Calculations with SevenNet-0 in SevenNet 0.13.0 were carried out for 9 crystals of space group P-6m2. The table gives the resulting Debye temperature, maximum zone-centre phonon frequency without LO shift, volume per atom and elastic constant C44.

```
crystal    elastic Debye temperature (K)  max. phonon at Γ, no LO shift (cm⁻¹)  volume per atom (Å³)  C44 (GPa)
AlGaIn2O6                          502.0                                   669                  11.6         86
ZrHfN2                             465.7                                   620                  12.0        100
La2ScGaO6                          399.1                                   699                  14.9         75
ZrMo3N4                            384.5                                   591                  10.7         59
Co5Cu                              358.9                                   295                  11.0         30
Co2CuAg                            326.4                                   249                  13.2         33
NbIr6Mo                            273.1                                   151                  15.0         71
Zn2PBr                             230.5                                   214                  22.7         25
InCu2Sb                            177.6                                   206                  19.3         19
```

The maximum zone-centre phonon frequency without LO shift ranges from 151 cm⁻¹ for NbIr6Mo to 699 cm⁻¹ for La2ScGaO6. Crystals with a higher maximum zone-centre phonon frequency without LO shift tend to have a higher Debye temperature as well, although the relation is not strict.

One departure from the trend concerns La2ScGaO6 and AlGaIn2O6. With a maximum zone-centre phonon frequency without LO shift of 699 cm⁻¹, La2ScGaO6 lies above AlGaIn2O6 at 669 cm⁻¹, but its Debye temperature, 399.1 K, is lower than that of AlGaIn2O6, 502.0 K. Among the crystals in the table, 3 contain copper. Their mean maximum zone-centre phonon frequency without LO shift is 250 cm⁻¹, while that of the rest is 491 cm⁻¹.